Calculated values of volume per atom and longitudinal speed of sound are given below for 6 crystals that contain lithium. All calculations were performed with PBE in VASP.

```
crystal,structure,volume per atom (Å³),longitudinal speed of sound (km/s)
Li2NbVO6,R-3,10.096,8.14
Li8SeS3,Pm-3m,16.074,6.36
LiZr2InNi,Cmmm,18.543,4.40
NaLiTe,P4/nmm,25.326,3.52
Li3Bi,P6_3/mmc,21.127,3.44
Li2AsPSe4,P1,22.401,3.06
```

Of the listed crystals, NaLiTe has the largest volume per atom, at 25.326 Å³, and Li2NbVO6 the smallest, at 10.096 Å³. In general, the volume per atom is smaller where the longitudinal speed of sound is higher. One exception is given by NaLiTe and Li3Bi, with values of longitudinal speed of sound of 3.52 km/s and 3.44 km/s and values of volume per atom of 25.326 Å³ and 21.127 Å³. Here the crystal with the higher longitudinal speed of sound, NaLiTe, has the larger volume per atom.